### The elastic constant C44, mean nearest-neighbour distance and elastic constant C11 of crystals that contain silicon from calculation

For 12 crystals that contain silicon, the elastic constant C44, mean nearest-neighbour distance and elastic constant C11 given below were calculated with SevenNet-l3i5 in SevenNet.

```json
[
  {"crystal": "W5SiB2", "structure": "I4/mcm", "C44 (GPa)": 146.81, "mean nearest-neighbour distance (Å)": 2.33, "C11 (GPa)": 440},
  {"crystal": "VCoSi4", "structure": "R-3m", "C44 (GPa)": 107.82, "mean nearest-neighbour distance (Å)": 2.36, "C11 (GPa)": 170},
  {"crystal": "ZnSiO3", "structure": "R3c", "C44 (GPa)": 106.53, "mean nearest-neighbour distance (Å)": 1.84, "C11 (GPa)": 466},
  {"crystal": "Nb3Si", "structure": "Pm-3n", "C44 (GPa)": 71.67, "mean nearest-neighbour distance (Å)": 2.64, "C11 (GPa)": 331},
  {"crystal": "FeCo6RuSi8", "structure": "R3", "C44 (GPa)": 66.96, "mean nearest-neighbour distance (Å)": 2.32, "C11 (GPa)": 302},
  {"crystal": "W2SiGeO8", "structure": "I-4", "C44 (GPa)": 61.70, "mean nearest-neighbour distance (Å)": 1.81, "C11 (GPa)": 372},
  {"crystal": "V3Si", "structure": "Pm-3n", "C44 (GPa)": 53.72, "mean nearest-neighbour distance (Å)": 2.42, "C11 (GPa)": 249},
  {"crystal": "Ni3PtSi2Ge2", "structure": "P4mm", "C44 (GPa)": 39.10, "mean nearest-neighbour distance (Å)": 2.37, "C11 (GPa)": 136},
  {"crystal": "Si5GeSn2", "structure": "P3m1", "C44 (GPa)": 26.04, "mean nearest-neighbour distance (Å)": 2.46, "C11 (GPa)": 99},
  {"crystal": "Pd5SiPb", "structure": "R3m", "C44 (GPa)": 18.53, "mean nearest-neighbour distance (Å)": 2.55, "C11 (GPa)": 136},
  {"crystal": "ZrHfIn2Si2", "structure": "P-3m1", "C44 (GPa)": 11.30, "mean nearest-neighbour distance (Å)": 2.86, "C11 (GPa)": 89},
  {"crystal": "GaCu2Ag4Si", "structure": "R-3m", "C44 (GPa)": 5.81, "mean nearest-neighbour distance (Å)": 2.72, "C11 (GPa)": 134}
]
```

Among these crystals, the mean nearest-neighbour distance is largest for ZrHfIn2Si2 (2.86 Å) and smallest for W2SiGeO8 (1.81 Å). Crystals with a higher elastic constant C11 tend to have a smaller mean nearest-neighbour distance. Compared with Ni3PtSi2Ge2, Nb3Si has a higher elastic constant C11 (331 GPa against 136 GPa) but a larger mean nearest-neighbour distance (2.64 Å against 2.37 Å), contrary to the trend.